For 14 point defects in crystals that contain germanium, the table gives the maximum shift of a host atom and defect formation energy as calculated with PET-MAD-S 1.6 in UPET.

```
crystal     crystal structure                                               defect  max. shift of a host atom (Å)  defect formation energy (eV)
Si4GeC3                 P-4m2                     F interstitial, cell of 33 atoms                            1.6                          -1.2
Si5GeC4                    Cm                    Cu interstitial, cell of 31 atoms                            0.4                           4.1
Ge3C                   P6_3mc           Ge vacancy (next to 3 C), cell of 31 atoms                            2.1                           0.7
SiGe                       Pm           Si vacancy (site 1 of 4), cell of 31 atoms                            0.4                           3.5
SiGe5                    Imm2          Ge vacancy (next to 4 Ge), cell of 29 atoms                            0.4                           2.7
Si9Ge5                    R3m           Ge vacancy (site 2 of 5), cell of 41 atoms                            2.3                           3.2
Si6GeSn3C2                 P3           Si vacancy (site 2 of 2), cell of 35 atoms                            0.5                           3.0
Pt2Ge                   P-62m          Pt vacancy (11-fold site), cell of 26 atoms                            0.5                           0.1
BaSrGe2O6              P4/mmm                  Sr-on-Ba antisite, cell of 40 atoms                            0.1                          -0.5
W2Si3Ge                  Amm2  Si vacancy (next to 5 Si and 5 W), cell of 35 atoms                            0.2                           1.8
Mo2SiGe3               Pmc2_1                    Ge interstitial, cell of 25 atoms                            1.9                           5.2
Zr2Ge2PCl                P4mm                  Cl-on-Ge antisite, cell of 24 atoms                            0.1                           1.0
Si4Ge                    Imm2                    Si interstitial, cell of 31 atoms                            0.1                           4.0
SiGe2Sn                 P-4m2                    Si interstitial, cell of 33 atoms                            0.1                           3.4
```

Highest value of defect formation energy: the Ge interstitial in Mo2SiGe3, 5.2 eV. Lowest value: the F interstitial in Si4GeC3, -1.2 eV. In this table, the maximum shift of a host atom and the defect formation energy show no clear relation. Of the crystals in the table, 10 contain silicon. Their mean defect formation energy is 3.0 eV, against 0.3 eV for the remaining ones. All defects are taken as neutral. Their energies are given for exchange of atoms with the pure elements.